Computed volume per atom, density and formation energy of crystals of space group P2/m

Here are 9 crystals of space group P2/m with their volume per atom, density and formation energy. None of these numbers were measured. They come from PBEsol calculations run in VASP 6.6.1. The mean atomic mass is not a calculated result. It follows directly from each formula.

| crystal | mean atomic mass (u) | volume per atom (Å³) | density (g/cm³) | formation energy (eV/atom) |
|---|---|---|---|---|
| NbW7 | 172.47 | 15.893 | 18.02 | -0.04 |
| TaNbC2 | 74.47 | 10.987 | 11.26 | -0.66 |
| Zr2Hf3CrN6 | 71.16 | 11.039 | 10.70 | -1.69 |
| Sn3Pb5Se8 | 126.49 | 27.594 | 7.61 | -0.50 |
| TiFeTe4 | 102.35 | 23.782 | 7.15 | -0.36 |
| Sc2AlIn3N6 | 45.45 | 11.495 | 6.57 | -0.74 |
| Y2ScGaN4 | 43.56 | 12.389 | 5.84 | -1.40 |
| TiGe4SnO8 | 41.79 | 14.001 | 4.96 | -1.70 |
| Li4LaNbN4 | 31.56 | 11.089 | 4.73 | -0.94 |

- NbW7 has the highest density in the table, at 18.02 g/cm³. Li4LaNbN4 has the lowest, at 4.73 g/cm³.
- As a rule, the mean atomic mass goes up with the density. It is a tendency, not a law.
- TaNbC2 and Sn3Pb5Se8 go against the trend. The density is 11.26 g/cm³ for TaNbC2 and 7.61 g/cm³ for Sn3Pb5Se8. But the mean atomic mass is 74.47 u for TaNbC2 and 126.49 u for Sn3Pb5Se8, so it is lower for TaNbC2.
- The volume per atom of Sn3Pb5Se8 is 27.594 Å³. For TaNbC2 it is 10.987 Å³. This is why Sn3Pb5Se8 ends up less dense than TaNbC2, even though its atoms weigh more.
- The 3 crystals that contain niobium have a mean density of 11.34 g/cm³. The others average 7.14 g/cm³.